### Reading a table of films that contain silver: surface energy and mean nearest-neighbour distance

Consider the following 6 films that contain silver. Their surface energy and mean nearest-neighbour distance were calculated using UPET at the PET-OMAD-S level, and the results are given in the table.

| crystal | crystal structure | film | surface energy (J/m²) | mean nearest-neighbour distance (Å) |
|---|---|---|---|---|
| Cu2AgSn(010) | P2_1/m | 8.7 Å | 0.913 | 2.624 |
| In2Ag3BiO6(010) | C2/m | 5.1 Å | 0.894 | 2.054 |
| CdAg(110) | CsCl type | 9.4 Å | 0.857 | 2.874 |
| Li2AgSn(110) | F-43m | 7.0 Å | 0.712 | 2.694 |
| LiAg2Sn(110) | Heusler | 9.3 Å | 0.659 | 2.769 |
| CuAgBr2(11-20) | R3m | 4.1 Å | 0.098 | 2.399 |

Knowing the mean nearest-neighbour distance of a crystal in this table tells us little about its surface energy. The largest mean nearest-neighbour distance in the table belongs to CdAg(110), at 2.874 Å, and the smallest to In2Ag3BiO6(010), at 2.054 Å.